The volume per atom, formation energy and density of crystals that contain tin

The following table holds the volume per atom, formation energy and density of 12 crystals that contain tin. Each value was obtained from a PBE calculation in CP2K 2026.2.

| crystal | structure | volume per atom (Å³) | formation energy (eV/atom) | density (g/cm³) |
|---|---|---|---|---|
| Cs4SnS4 | P-43m | 41.3 | −0.97 | 3.481 |
| GeSn2P4 | P2_1/m | 28.5 | 0.26 | 3.615 |
| Si4Ge5Sn | I-4m2 | 23.5 | 0.06 | 4.197 |
| SiGeSn | C2/m | 26.5 | 0.09 | 4.578 |
| SnPbP2 | P2/c | 28.3 | 0.03 | 5.682 |
| GeSnN2 | I-42d | 15.0 | 0.40 | 6.061 |
| Ba2TiSnO6 | Amm2 | 14.4 | −2.58 | 6.176 |
| Hf2Ge3SnN8 | Pm | 14.9 | −0.38 | 6.396 |
| GeSn3Sb4 | P-3m1 | 29.3 | 0.08 | 6.495 |
| LaIn2Sn | P4/mmm | 28.0 | −0.52 | 7.213 |
| HfSnO4 | P4/mmm | 11.3 | −2.34 | 8.868 |
| WSn2 | P6_422 | 20.4 | 0.68 | 11.428 |

Within this set, knowing the volume per atom of a crystal says little about its formation energy. At 0.68 eV/atom, the formation energy of WSn2 is the highest in the table. At the other end stands Ba2TiSnO6, with −2.58 eV/atom.